Calculated formation energy and lattice parameter a for crystals of space group P3_121

Here are 15 crystals of space group P3_121 with their formation energy and lattice parameter a. The values come from MACE-MPA-0 calculations run in MACE.

| crystal | formation energy (eV/atom) | a (Å) |
|---|---|---|
| ZrO2 | -3.2032 | 6.2021 |
| TiO2 | -3.1757 | 5.6978 |
| AlPO4 | -2.8291 | 5.0845 |
| SrLi2SiO4 | -2.8139 | 5.0865 |
| BPO4 | -2.4465 | 4.5564 |
| Li2SiPbO4 | -2.2832 | 5.1408 |
| AlAsO4 | -2.1536 | 5.1799 |
| BaZnO2 | -2.1449 | 5.9871 |
| AlSbO4 | -2.0460 | 5.2570 |
| BSbO4 | -1.7773 | 4.7806 |
| GaAsO4 | -1.6535 | 5.1900 |
| AlNO4 | -1.1078 | 4.5055 |
| CdTe | -0.3882 | 4.5649 |
| SiSe2 | -0.3172 | 6.1107 |
| GeSe2 | -0.1947 | 6.2117 |

Lattice parameter a and formation energy show no clear connection in this set of crystals. Going down the group in AlNO4 -1.1078 eV/atom, AlPO4 -2.8291 eV/atom, AlAsO4 -2.1536 eV/atom, AlSbO4 -2.0460 eV/atom, the formation energy doesn't move in one direction all the way. Splitting the table: 12 crystals contain oxygen, and their mean formation energy is -2.3029 eV/atom, against -0.3000 eV/atom for the remaining ones.